**Comparing crystals of four elements by volume per atom and longitudinal speed of sound**

Each of the 13 crystals of four elements in this table comes with its volume per atom and longitudinal speed of sound, as calculated with PET-OMAD-S in UPET 0.3.1.

```
crystal      structure  volume per atom (Å³)  longitudinal speed of sound (km/s)
AgAu2PdSn16         P2                 24.49                                 2.9
AlGaTeS2            Cc                 24.99                                 3.8
Cd4TeSeS2         Amm2                 27.78                                 3.7
MgCd3Se2S2        P3m1                 25.91                                 3.9
Ga5SbAsP3          R3m                 22.13                                 4.9
InTlAg2I4         I422                 31.57                                 2.2
Cs2Cd2Br5Cl     I4/mmm                 32.18                                 3.2
MgSc2AlAg4      P4/mmm                 17.79                                 4.4
ZnCdC2O6           R-3                 10.33                                 6.0
MgZn8CdSe10         Pm                 23.27                                 4.2
Hf3TiNb2N6        C2/m                 10.77                                 6.4
LiZn2InSe4       I-42m                 23.87                                 3.9
Y6ScAlN8          P2/m                 13.17                                 7.5
```

No crystal in the table exceeds the volume per atom of Cs2Cd2Br5Cl, at 32.18 Å³, and none falls below that of ZnCdC2O6, at 10.33 Å³. Look down the table and a trend appears: crystals whose volume per atom is larger usually have a longitudinal speed of sound that is lower. Not every crystal fits. Cd4TeSeS2 has a volume per atom of 27.78 Å³ and AgAu2PdSn16 one of 24.49 Å³, so the volume per atom of Cd4TeSeS2 is larger. Yet the longitudinal speed of sound of Cd4TeSeS2 is higher: 3.7 km/s against 2.9 km/s.